# Table: shear modulus, density and bulk modulus of crystals that contain aluminium

Calculated values of shear modulus, density and bulk modulus for 11 crystals that contain aluminium are given below. All runs used PET-OMAD-S+D3(BJ) in UPET 0.3.1.

| crystal | shear modulus (GPa) | density (g/cm³) | bulk modulus (GPa) |
|---|---|---|---|
| ScAl3N4 (Pm-3m) | 202 | 4.21 | 232 |
| Sc2Al3GaN6 (Cm) | 175 | 4.82 | 228 |
| Sc2Al3GaN6 (P3m1) | 166 | 4.87 | 233 |
| YScAl2N4 (R-3m) | 142 | 4.95 | 217 |
| YSc2Al2N5 (Cm) | 141 | 4.79 | 203 |
| YAl4GaN6 (Cm) | 67 | 4.22 | 177 |
| AlB3Sb2As2 (Cmm2) | 60 | 5.34 | 96 |
| Zn3AlGaN4 (Cc) | 28 | 4.65 | 101 |
| AlGa4Sb5 (R3m) | 26 | 5.50 | 54 |
| AlIn2Sb3 (P3m1) | 22 | 5.46 | 48 |
| AlIn3Sb4 (Pmm2) | 22 | 5.58 | 49 |

A higher shear modulus tended to go with a lower density in this table. YScAl2N4 and Zn3AlGaN4 were one exception. Although YScAl2N4 had the higher shear modulus (142 GPa, against 28 GPa for Zn3AlGaN4), its density of 4.95 g/cm³ was higher than the 4.65 g/cm³ of Zn3AlGaN4. Another exception was found for Sc2Al3GaN6 (Cm) and YAl4GaN6. Sc2Al3GaN6 (Cm) showed a higher shear modulus than YAl4GaN6, 175 GPa against 67 GPa, while its density was higher, 4.82 g/cm³ against 4.22 g/cm³. For the 4 crystals that contain antimony, the mean density came to 5.47 g/cm³. For the remaining crystals it came to 4.64 g/cm³. The highest density in the table was found for AlIn3Sb4, at 5.58 g/cm³. The lowest density was that of ScAl3N4, at 4.21 g/cm³.

These calculations did not show whether all of these crystals can be made. Some of them exist only on paper.